The following table holds the density of states near the Fermi level and distance to the site's neighbours of 13 point defects in crystals that contain ruthenium. All values come from calculations with PBEsol in VASP 6.6.1.

| crystal | crystal structure | defect | DOS within 0.4 eV of the Fermi level (states/eV per atom) | mean distance to neighbours (Å) |
|---|---|---|---|---|
| RuSi | P4/mmm | Pd-doped, −0.8% biaxial strain in the (001) plane, cell of 32 atoms | 0.266 | 2.5572 |
| Ni2RuSi6 | P-3m1 | 12.5% Fe | 0.297 | 2.2930 |
| ScRuP | P-62m | 16.7% S | 0.431 | 2.4862 |
| RuMo7N8 | P-3m1 | 4.76% Nb | 0.484 | 2.2103 |
| RuBiO3 | R3c | 25% Pd | 0.532 | 2.1497 |
| Co3RuSi4 | R3 | 25% Al | 0.639 | 2.6025 |
| AgPtRu2 | P3m1 | 5.56% Au | 0.740 | 2.7323 |
| RuRe | P3m1 | 20% Pt | 0.802 | 2.7452 |
| Ru | hcp | Sb-doped, cell of 36 atoms | 0.832 | 2.7353 |
| TiTaCoRu | P4mm | 12.5% Ni | 0.858 | 2.8272 |
| Rh3Ru7 | P-6m2 | 16.7% Pt | 0.992 | 2.7342 |
| TaRu | R-3m | Sc-doped, cell of 32 atoms | 1.009 | 2.8677 |
| TaCo2Ru | P4/mmm | Pd-doped, cell of 32 atoms | 1.035 | 2.6280 |

Crystals with a higher density of states near the Fermi level mostly have a larger distance to the site's neighbours as well. A comparison of RuBiO3 with 25% Pd and Pd-doped RuSi runs against this tendency. RuBiO3 with 25% Pd has the higher density of states near the Fermi level of the two (0.532 states/eV per atom against 0.266 states/eV per atom), while its distance to the site's neighbours (2.1497 Å) is smaller than that of Pd-doped RuSi (2.5572 Å).